Table of volume per atom and minimum direct gap for crystals of space group Pm

I ran LDA calculations in VASP for 7 crystals of space group Pm, and the table collects the resulting volume per atom and minimum direct gap. The mean atomic mass in the table is not a calculated result. It follows directly from the formula.

```
crystal      volume per atom (Å³)  mean atomic mass (u)  minimum direct gap (eV)
Zn3CdTe2Se2                  25.6                    90                    0.591
In4Se3S                      27.2                    91                    0.281
HfSi2N4                      12.0                    42                    2.537
Ga2AsP                       20.8                    61                    1.073
Na2H2SeO                     14.5                    24                    2.504
CaCdSn2O4                    17.4                    57                    1.392
Si7Ge                        20.1                    34                    0.272
```

The mean atomic mass and the volume per atom broadly move together here. A higher mean atomic mass usually means a larger volume per atom, though not in every case. An example that does not fit is HfSi2N4 against Na2H2SeO: 42 u against 24 u in mean atomic mass, but 12.0 Å³ against 14.5 Å³ in volume per atom, so the volume per atom of HfSi2N4 is smaller. Among the crystals, 3 contain selenium. Their average volume per atom is 22.4 Å³, against 17.6 Å³ for the rest of the table. In4Se3S has the largest volume per atom, at 27.2 Å³, while HfSi2N4 has the smallest, at 12.0 Å³. LDA usually gives volumes slightly smaller than measured ones, and so densities that are slightly too high.